## Computed maximum gap near the Fermi level and substitution energy of point defects in crystals that contain tungsten

Collected below are the maximum gap near the Fermi level and substitution energy of 8 point defects in crystals that contain tungsten, obtained from PBE calculations carried out with GPAW 26.7.0.

| crystal | crystal structure | defect | max. gap near the Fermi level (eV) | substitution energy (eV) |
|---|---|---|---|---|
| Ba2MgWO6 | Fm-3m | Ta-doped, cell of 40 atoms | 2.87 | -0.09 |
| WS2 | – | Mo-doped, sheet, cell of 36 atoms | 1.74 | -0.20 |
| Na3WN3 | Cc | Cd-doped, cell of 28 atoms | 1.42 | 1.76 |
| WO3 | P-42_1m | Nb-doped, cell of 32 atoms | 1.28 | 0.08 |
| WTe2 | – | Mo-doped, sheet, cell of 36 atoms | 1.03 | -0.62 |
| WMoO6 | P4mm | Nb-doped, cell of 32 atoms | 0.46 | -0.11 |
| WSBr | F-43m | V-doped, cell of 24 atoms | 0.34 | -1.03 |
| W3MoO12 | P4 | Nb-doped, cell of 32 atoms | 0.22 | 0.05 |

Of the crystals listed, Ta-doped Ba2MgWO6 has the largest maximum gap near the Fermi level, at 2.87 eV, and Nb-doped W3MoO12 the smallest, at 0.22 eV. Across these crystals, maximum gap near the Fermi level and substitution energy appear to vary independently of one another.